**Crystals of space group P-3m1 that contain oxygen and their mean nearest-neighbour distance and density**

For 12 crystals of space group P-3m1 that contain oxygen, the table gives mean nearest-neighbour distance and density. The values come from PBE calculations run in Quantum ESPRESSO. Only the mean atomic mass is not calculated. It is fixed by the formula. Not every crystal listed is known to be makeable. Calculations of this kind cannot decide that, and some exist only on paper.

| crystal | mean atomic mass (u) | mean nearest-neighbour distance (Å) | density (g/cm³) |
|---|---|---|---|
| ScInCu2O4 | 44 | 1.92 | 5.38 |
| ScInAg2O4 | 55 | 2.11 | 6.21 |
| MoTe2O9 | 41 | 1.91 | 4.89 |
| LuYAl2O6 | 41 | 1.94 | 5.91 |
| K3LiCr2O8 | 25 | 1.93 | 2.73 |
| Ca4Nb2O9 | 33 | 2.09 | 3.75 |
| AlGaCu2O4 | 36 | 1.90 | 5.52 |
| SnSiO4 | 35 | 1.74 | 2.61 |
| ScIn3O6 | 49 | 2.14 | 5.96 |
| ScAlCu2O4 | 33 | 1.90 | 4.69 |
| ScGaCu2O4 | 38 | 1.91 | 5.20 |
| Sc2O3 | 28 | 2.11 | 4.09 |

Density ranges from 2.61 g/cm³ for SnSiO4 up to 6.21 g/cm³ for ScInAg2O4. On the whole, density follows mean atomic mass: where the mean atomic mass is higher, the density tends to be higher. SnSiO4 and Sc2O3 go against this: SnSiO4 has the higher mean atomic mass of the two (35 u against 28 u), yet its density is lower, 2.61 g/cm³ against 4.09 g/cm³. SnSiO4 has heavier atoms than Sc2O3, yet it is less dense because they take up more room, with a volume per atom of 22.4 Å³ against 11.2 Å³. Density is mean atomic mass over volume per atom, so the extra volume outweighs the extra mass. Likewise, MoTe2O9 has a higher mean atomic mass than AlGaCu2O4, 41 u compared with 36 u, while its density is lower, with 4.89 g/cm³ for MoTe2O9 and 5.52 g/cm³ for AlGaCu2O4. More space per atom accounts for the difference. With 14.0 Å³ per atom against 10.8 Å³ for AlGaCu2O4, MoTe2O9 ends up less dense, although its atoms are heavier. A mean density of 5.85 g/cm³ holds for the 3 crystals that contain indium, against 4.38 g/cm³ for the rest. The density increases step by step along ScAlCu2O4 4.69 g/cm³, ScGaCu2O4 5.20 g/cm³, ScInCu2O4 5.38 g/cm³, in which a single element moves down its group.